For 16 crystals of space group P2_1/c, the band gap, volume per atom and density given here were obtained from calculations with PBEsol, performed in VASP. The mean atomic mass requires no calculation of the crystal, since it is fixed by the chemical formula.

```
crystal    band gap (eV)  volume per atom (Å³)  density (g/cm³)  mean atomic mass (u)
CO2                  6.2                 7.452              3.3                    15
SiO2                 5.6                13.063              2.5                    20
VO2                  0.0                 9.021              5.1                    28
MgSc2GeO6            4.4                 9.973              4.7                    28
MgSc2ZrO6            3.8                10.967              4.6                    30
ZrTiO4               2.2                11.498              4.9                    34
GeO2                 3.1                14.149              4.1                    35
BaSc2ZrO6            3.2                15.144              4.5                    41
LiSb3O8              1.1                11.444              6.0                    42
Sr2HfNbO6            0.0                13.162              6.8                    54
Rb3CuO2              1.5                23.188              4.2                    59
La2CdSnO6            1.3                14.130              7.1                    60
KAuO2                0.9                15.962              7.0                    67
OsSbS                1.1                18.356             10.4                   115
AgSb2                0.2                28.731              6.8                   117
Pt5Se4               0.0                18.372             13.0                   143
```

The table shows a tendency for the mean atomic mass to increase along with the volume per atom, such that crystals with a larger volume per atom mostly have a higher mean atomic mass. SiO2 and MgSc2ZrO6 do not follow the tendency. The volume per atom is 13.063 Å³ for SiO2 and 10.967 Å³ for MgSc2ZrO6, so larger for SiO2, while the mean atomic mass of SiO2 (20 u) is lower than that of MgSc2ZrO6 (30 u). In the comparison of GeO2 with LiSb3O8, the expected relation is again not observed: GeO2 shows the larger volume per atom (14.149 Å³ versus 11.444 Å³), and yet its mean atomic mass of 35 u is lower than the value of 42 u for LiSb3O8. Descending one group of the periodic table in a single element gives the series CO2 7.452 Å³, SiO2 13.063 Å³, GeO2 14.149 Å³, along which the volume per atom increases throughout.